**Density of states near the Fermi level and density of crystals that contain gallium**

The table below lists the density of states near the Fermi level and density of 8 crystals that contain gallium. All values were calculated with optB86b-vdW in VASP 6.6.1.

| crystal | DOS within 0.2 eV of the Fermi level (states/eV per atom) | density (g/cm³) |
|---|---|---|
| MnGaPt (P6_3/mmc) | 0.60 | 12.21 |
| GaPb (I-4m2) | 0.58 | 8.92 |
| GaHgTe2 (I4/mcm) | 0.51 | 7.76 |
| GaPb (CsCl type) | 0.47 | 9.12 |
| SrGa2Au3 (P6/mmm) | 0.45 | 10.94 |
| HfGa5Co (P4/mmm) | 0.37 | 8.81 |
| CsGaCl3 (cubic perovskite) | 0.18 | 3.79 |
| GaTlTeSe (P-3m1) | 0.14 | 6.59 |

MnGaPt has the highest density in the table (12.21 g/cm³), while the lowest density belongs to CsGaCl3 (3.79 g/cm³). The density of states near the Fermi level and the density seem to follow each other: in most cases, a crystal with a higher density of states near the Fermi level also has a higher density. GaPb (I-4m2) and SrGa2Au3 go against this tendency. GaPb (I-4m2) has the higher density of states near the Fermi level of the two (0.58 states/eV per atom against 0.45 states/eV per atom), but its density (8.92 g/cm³) is lower than that of SrGa2Au3 (10.94 g/cm³).